Listed below are the energy above the bulk and mean nearest-neighbour distance of 14 sheets that contain selenium, as calculated with CHGNet 0.3.0+D3(BJ) in the chgnet package.

| crystal | form | energy above the bulk (J/m²) | mean nearest-neighbour distance (Å) |
|---|---|---|---|
| WTeSe | 2 layers | 0.635 | 2.62 |
| Al2SeS | 2 layers | 0.600 | 2.38 |
| WSe2 | 4 layers | 0.539 | 2.54 |
| MoSe2 | single layer | 0.525 | 2.53 |
| WMoSe4 | single layer | 0.519 | 2.53 |
| W2SeS3 | 2 layers | 0.515 | 2.43 |
| BiSbSe3 | 2 layers | 0.472 | 2.80 |
| HfSe2 | 2 layers | 0.458 | 2.66 |
| GeSeS | 2 layers | 0.418 | 2.47 |
| SiSeS | 4 layers | 0.408 | 2.35 |
| GaInSe2 | single layer | 0.379 | 2.48 |
| Hg3AsSe4I | 2 layers | 0.370 | 2.59 |
| MgIn2Se4 | 2 layers | 0.362 | 2.59 |
| YGaSe3 | single layer | 0.309 | 2.55 |

There is no clear connection between the mean nearest-neighbour distance and the energy above the bulk of these crystals. The mean nearest-neighbour distance is almost equal for WSe2 (2.54 Å) and YGaSe3 (2.55 Å). Their energy above the bulk differs clearly, with 0.539 J/m² against 0.309 J/m².